Using PBE in CP2K, we computed the mean nearest-neighbour distance and band gap of 15 single layers. The table summarizes these results.

| crystal | mean nearest-neighbour distance (Å) | band gap (eV) |
|---|---|---|
| TaNbPdTe6 | 2.75 | 0.000 |
| TiMoSe2S2 | 2.46 | 0.000 |
| GeSnSb4Te2Se6 | 2.88 | 0.467 |
| Mo3TeSe5 | 2.58 | 1.352 |
| NbWSeS3 | 2.45 | 0.000 |
| TaSe2 | 2.61 | 0.000 |
| GaAs | 2.37 | 0.000 |
| Sc2GeTe4 | 2.87 | 0.000 |
| GaAgTeSe | 2.59 | 0.000 |
| Pd3SeS5 | 2.42 | 1.192 |
| NiSe | 2.35 | 0.000 |
| PdPt2SeS5 | 2.42 | 1.389 |
| TaNbMo2S8 | 2.44 | 0.000 |
| TaAsBr | 2.62 | 0.000 |
| MgCl2 | 2.55 | 5.843 |

Knowing the mean nearest-neighbour distance of a crystal here does not indicate its band gap in any clear way.